What follows are the calculated minimum direct gaps of 11 crystals that contain bismuth. The method was LDA, and the program was GPAW. The crystal structures were relaxed beforehand with r2SCAN+D3(BJ). No calculation was needed for the mean atomic mass. The chemical formula fixes it.

<table>
<tr><th>crystal</th><th>structure</th><th>mean atomic mass (u)</th><th>minimum direct gap (eV)</th></tr>
<tr><td>SnBiPS6</td><td>R3</td><td>61</td><td>0.756</td></tr>
<tr><td>LiBiSCl2</td><td>Cmcm</td><td>64</td><td>2.273</td></tr>
<tr><td>BiS2</td><td>C2/m</td><td>91</td><td>1.155</td></tr>
<tr><td>Bi2S3</td><td>R-3m</td><td>103</td><td>0.576</td></tr>
<tr><td>BiSb3Te2Se4</td><td>Cm</td><td>115</td><td>0.401</td></tr>
<tr><td>Bi3SbTeSe3S2</td><td>Cm</td><td>118</td><td>0.339</td></tr>
<tr><td>Bi2As4Te8Se</td><td>Cm</td><td>121</td><td>0.353</td></tr>
<tr><td>Y2Bi2Te3Se3</td><td>Cm</td><td>122</td><td>0.908</td></tr>
<tr><td>Bi2Te2S</td><td>Cm</td><td>141</td><td>0.330</td></tr>
<tr><td>BiSbTe3</td><td>P3m1</td><td>143</td><td>0.178</td></tr>
<tr><td>Bi3SbTe6</td><td>Pm</td><td>151</td><td>0.269</td></tr>
</table>

Look down the table, and a pattern appears. A higher mean atomic mass generally goes with a smaller minimum direct gap. The tendency does not hold for Y2Bi2Te3Se3 and BiSb3Te2Se4. Of the two, Y2Bi2Te3Se3 has the higher mean atomic mass, at 122 u compared with 115 u. But its minimum direct gap of 0.908 eV is larger than the 0.401 eV of BiSb3Te2Se4. The tendency also breaks down for BiS2 and SnBiPS6. With 91 u, BiS2 has a higher mean atomic mass than SnBiPS6, which has 61 u. Even so, the minimum direct gap of BiS2 is larger, at 1.155 eV versus 0.756 eV. At the top of the minimum direct gap scale sits LiBiSCl2, with 2.273 eV. At the bottom sits BiSbTe3, with 0.178 eV. Among the crystals, 7 contain tellurium. Their mean minimum direct gap is 0.397 eV, compared with 1.190 eV for the others.